# Calculated densities of states near the Fermi level of crystals that contain aluminium

For 6 crystals that contain aluminium, the densities of states near the Fermi level were calculated with LDA. The calculations were performed with ABINIT 10.8.3, and the results are collected in the table. The structures used here were obtained from a previous relaxation with PBE+D3(BJ). The mean atomic mass is not a calculated quantity. It follows directly from the chemical formula.

```
crystal  structure  mean atomic mass (u)  DOS within 0.2 eV of the Fermi level (states/eV per atom)
AlBAs2       P-6m2                  46.9                                                       0.07
AlB3PN3       P3m1                  16.6                                                       0.09
Al2BiSb       P4mm                  96.2                                                       0.20
AlBP2        P-3m1                  24.9                                                       0.32
AlBAs2       P-3m1                  46.9                                                       0.34
AlAgNF        P3m1                  42.0                                                       0.47
```

The highest density of states near the Fermi level in the table is found for AlAgNF, at 0.47 states/eV per atom, and the lowest for AlBAs2 (P-6m2), at 0.07 states/eV per atom. No clear relation between the mean atomic mass and the density of states near the Fermi level is apparent in this table.